We have now completed r2SCAN calculations in GPAW for 8 crystals of space group P-4m2, and the table below gives the resulting minimum direct gap, elastic constant C11 and transverse speed of sound for each of them. The calculations do not establish that all of these crystals can be made, and some of them are purely hypothetical.

| crystal | minimum direct gap (eV) | C11 (GPa) | transverse speed of sound (km/s) |
|---|---|---|---|
| HgZnTe2 | 0.553 | 74 | 1.7 |
| GaAgSe2 | 0.327 | 94 | 1.8 |
| CdZnS2 | 1.919 | 109 | 2.3 |
| Ga2SbAs | 0.315 | 122 | 2.7 |
| Al3CuAs2Te2 | 1.096 | 121 | 2.7 |
| Al3CuAs2Se2 | 1.397 | 135 | 3.0 |
| Al3CuAs2S2 | 1.613 | 151 | 3.3 |
| B2SbAs | 1.024 | 278 | 4.4 |

The elastic constant C11 ranges from 74 GPa for HgZnTe2 up to 278 GPa for B2SbAs. In most cases, the crystals whose elastic constant C11 is higher are also those whose transverse speed of sound is higher. The values Al3CuAs2S2 151 GPa, Al3CuAs2Se2 135 GPa, Al3CuAs2Te2 121 GPa show the elastic constant C11 falling with every step down the group of the one element that changes.